# Computed values for crystals that contain vanadium: mean nearest-neighbour distance, density and formation energy

Each row of the table is one of 8 crystals that contain vanadium. The mean nearest-neighbour distance, density and formation energy are given for each. The calculations used PBEsol and were run in VASP.

```
crystal	structure	mean nearest-neighbour distance (Å)	density (g/cm³)	formation energy (eV/atom)
Sc2TaVO8	I-4	1.87	5.88	-3.09
Li2VF6	P4_2/mnm	1.88	3.17	-2.94
VGaO2	R-3m	2.00	5.89	-1.83
ZrVCN	R3m	2.14	6.71	-1.09
ZrV2B6	R-3m	1.95	5.56	-0.79
TaVBe2B2	P-6m2	2.03	8.25	-0.60
NbV	P4/mmm	2.68	7.82	0.05
TiVHg	I4mm	2.76	10.06	0.08
```

Now compare density and mean nearest-neighbour distance. Crystals with a higher density mostly have a larger mean nearest-neighbour distance as well. This is a tendency, not a strict rule. Not every pair follows the trend. For Sc2TaVO8 the density is 5.88 g/cm³ and the mean nearest-neighbour distance is 1.87 Å. For Li2VF6 they are 3.17 g/cm³ and 1.88 Å. So Sc2TaVO8 has the higher density, but its mean nearest-neighbour distance is smaller. Which crystal has the highest density? It is TiVHg, at 10.06 g/cm³. The lowest belongs to Li2VF6, at 3.17 g/cm³.